Using LDA (VWN) in FLEUR MaX-R8.1, the net spin moment per atom and degree of spin polarisation near the Fermi level were calculated for 10 crystals of three elements, and these values make up the table below. Before these calculations, the structures of the crystals had been relaxed with a different method, r2SCAN.

| crystal | structure | net moment per atom (μB) | degree of spin polarisation (%) |
|---|---|---|---|
| TiCo2Ge | Heusler | 0.400 | 13.6 |
| Co6NiPt | Pmm2 | 1.344 | 62.9 |
| AlFeCo2 | Heusler | 1.214 | 30.4 |
| HfVO4 | P4/mmm | 0.167 | 100.0 |
| FeNiPt2 | P4/mmm | 1.145 | 55.8 |
| Co3Au3Sn2 | R-3m | 0.445 | 58.7 |
| CrCo2Ge | Heusler | 0.992 | 88.4 |
| Co6NiPd | Pmm2 | 1.352 | 68.8 |
| MnCoPt6 | P4/mmm | 0.891 | 29.8 |
| MnCoPd6 | P4/mmm | 0.934 | 46.9 |

Knowing the degree of spin polarisation near the Fermi level of a crystal in this table does not give a clear indication of its net spin moment per atom.